Table of crystals of three elements with volume per atom and elastic constant C12

The table lists volume per atom and elastic constant C12 for 14 crystals of three elements. We compute all values with SevenNet-0 in SevenNet 0.13.0.

\begin{tabular}{lrr}
\hline
crystal & volume per atom (Å³) & C12 (GPa) \\
\hline
MgAl2S4 (spinel) & 19.098 & 66.4 \\
BaZrN2 (R-3m) & 16.274 & 92.7 \\
TiNi2Sb (P6\_3/mmc) & 14.954 & 156.8 \\
ScAuTe2 (R-3m) & 33.268 & 20.1 \\
Sr4Te3Se (Pm-3m) & 36.363 & 16.0 \\
La3LuO6 (R-3) & 17.272 & 85.8 \\
Be4Se3O (P-43m) & 14.270 & 50.4 \\
MgPd2Sn2 (P4/nmm) & 21.324 & 98.6 \\
Mn3TeS2 (P3m1) & 25.284 & 45.9 \\
TaAl2Ru (I-4m2) & 15.449 & 198.8 \\
CaTiS3 (P4mm) & 23.830 & 29.8 \\
Al2SbAs (R3m) & 26.596 & 39.5 \\
Al4Ni5Cu3 (P3m1) & 11.892 & 131.8 \\
Zn3CdS4 (P-43m) & 21.644 & 55.5 \\
\hline
\end{tabular}

The elastic constant C12 and the volume per atom tend to move in opposite directions: a higher elastic constant C12 usually comes with a smaller volume per atom. Compare MgPd2Sn2 with Be4Se3O: the elastic constant C12 of MgPd2Sn2 is higher (98.6 GPa against 50.4 GPa), and still its volume per atom is larger, at 21.324 Å³ against 14.270 Å³.